We report the formation energy and degree of spin polarisation near the Fermi level of 14 crystals of space group Pmm2. All values were obtained from PBE calculations performed with GPAW 26.7.0.

| crystal | formation energy (eV/atom) | degree of spin polarisation (%) |
|---|---|---|
| Ta3Cr3Ga2 | 0.0348 | 4.83 |
| MnFeNi4Pt2 | -0.1896 | 32.98 |
| Co2NiRh | 0.0238 | 42.57 |
| Co2NiPd | 0.0640 | 72.12 |
| KTiTeO | -1.3675 | 81.33 |
| ZrCo3Si4 | -0.3694 | 9.55 |
| Co5Ru3 | 0.1000 | 5.39 |
| TiAl4Co2Mo | -0.2002 | 15.26 |
| TiCo3Ni3W | -0.2230 | 39.51 |
| TaAl4Co2Mo | -0.1417 | 18.35 |
| KTiSeO | -1.5639 | 98.63 |
| CrWSiN | -0.1414 | 24.03 |
| Co5Cu3 | 0.1267 | 61.99 |
| LaCoSO2 | -1.7359 | 21.37 |

- No consistent trend connects the formation energy with the degree of spin polarisation near the Fermi level in the present data.
- The mean degree of spin polarisation near the Fermi level is 67.11 % for the 3 crystals that contain oxygen and 29.69 % for all others.
- The highest degree of spin polarisation near the Fermi level in the table, 98.63 %, belongs to KTiSeO, and the lowest, 4.83 %, to Ta3Cr3Ga2.